## The degree of spin polarisation near the Fermi level, net spin moment per atom and density of states near the Fermi level of crystals that contain oxygen

Listed here are 7 crystals that contain oxygen with their degree of spin polarisation near the Fermi level, net spin moment per atom and density of states near the Fermi level, all calculated with PBEsol using the unnamed code. Before these calculations, the crystal structures were relaxed with PBE.

```
crystal    structure  degree of spin polarisation (%)  net moment per atom (μB)  DOS within 0.2 eV of the Fermi level (states/eV per atom)
BaCu2GeO4      P-3m1                            47.41                     0.066                                                       0.66
CdCu2GeO4      P-3m1                            32.60                     0.080                                                       0.51
CoNiPd2O4       C2/m                            30.00                     0.102                                                       0.48
CaLaRu2O6      Fm-3m                            31.56                     0.266                                                       0.61
BaLaRu2O6      Fm-3m                            30.95                     0.285                                                       0.64
NaLaRu2O6      Fm-3m                            10.88                     0.291                                                       0.62
MnNiPd2O4       C2/m                             9.93                     0.546                                                       0.51
```

Where the degree of spin polarisation near the Fermi level is higher, the net spin moment per atom is generally smaller. CaLaRu2O6 is an exception: its degree of spin polarisation near the Fermi level is higher than that of CoNiPd2O4 (31.56 % against 30.00 %), yet its net spin moment per atom is larger (0.266 μB against 0.102 μB). At 0.546 μB, the net spin moment per atom of MnNiPd2O4 is the largest in the table. The net spin moment per atom of BaCu2GeO4, at 0.066 μB, is the smallest.